Young's modulus and density of states near the Fermi level of crystals that contain silver

We run LDA calculations in CP2K on 7 crystals that contain silver and collect their Young's modulus and density of states near the Fermi level in the table below.

```
crystal             Young's modulus (GPa)  DOS within 0.2 eV of the Fermi level (states/eV per atom)
ZnAg (WC type)                        103                                                       0.29
CdAg (CsCl type)                       64                                                       0.24
AlCuAg (P3m1)                         111                                                       0.29
ZnAg (CsCl type)                       81                                                       0.24
Cu3Ag3Sn2 (Pmm2)                       84                                                       0.26
Ag3Hg (Cu3Au type)                     85                                                       0.25
InAgSe2 (P3m1)                         30                                                       0.19
```

If we compare any two crystals, the one with the higher Young's modulus most often has the higher density of states near the Fermi level as well. Take Ag3Hg and Cu3Ag3Sn2. The Young's modulus of Ag3Hg is higher, 85 GPa against 84 GPa, but its density of states near the Fermi level, 0.25 states/eV per atom, is lower than that of Cu3Ag3Sn2, 0.26 states/eV per atom.